## Bulk modulus and mean nearest-neighbour distance across a set of crystals that contain hafnium

The table below lists the bulk modulus and mean nearest-neighbour distance of 12 crystals that contain hafnium, all calculated with SevenNet-l3i5 in SevenNet 0.13.0.

| crystal | bulk modulus (GPa) | mean nearest-neighbour distance (Å) |
|---|---|---|
| HfV2C3 (C2/m) | 270.03 | 2.11 |
| HfO2 (fluorite) | 252.12 | 2.20 |
| HfRuPb2O6 (C2/m) | 174.57 | 2.14 |
| Hf4Ti4C5 (C2/m) | 165.73 | 2.18 |
| BaSrHfTiO6 (P4/nmm) | 162.25 | 2.18 |
| HfTiCd2O6 (R3) | 155.23 | 2.04 |
| Sr2HfTiN4 (C2/m) | 137.87 | 2.30 |
| Sr3HfSnO7 (I4mm) | 128.94 | 2.19 |
| Ba3HfPb2O9 (P4/mmm) | 117.73 | 2.31 |
| HfTiSbP (P3m1) | 116.59 | 2.60 |
| Zr2HfGeSe8 (P-42m) | 80.44 | 2.64 |
| HfGeSe4 (I4_1/a) | 71.18 | 2.57 |

At 270.03 GPa, the bulk modulus of HfV2C3 is highest among these crystals, and at 71.18 GPa, that of HfGeSe4 is lowest. The mean nearest-neighbour distance and the bulk modulus broadly move in opposite directions. Where the mean nearest-neighbour distance is larger, the bulk modulus is usually lower.

Comparing HfO2 with HfTiCd2O6 shows a departure from the tendency: HfO2 has the larger mean nearest-neighbour distance (2.20 Å versus 2.04 Å) but the higher bulk modulus (252.12 GPa versus 155.23 GPa). HfO2 and BaSrHfTiO6 have almost the same mean nearest-neighbour distance, 2.20 Å and 2.18 Å, yet their values of the bulk modulus differ clearly, at 252.12 GPa and 162.25 GPa.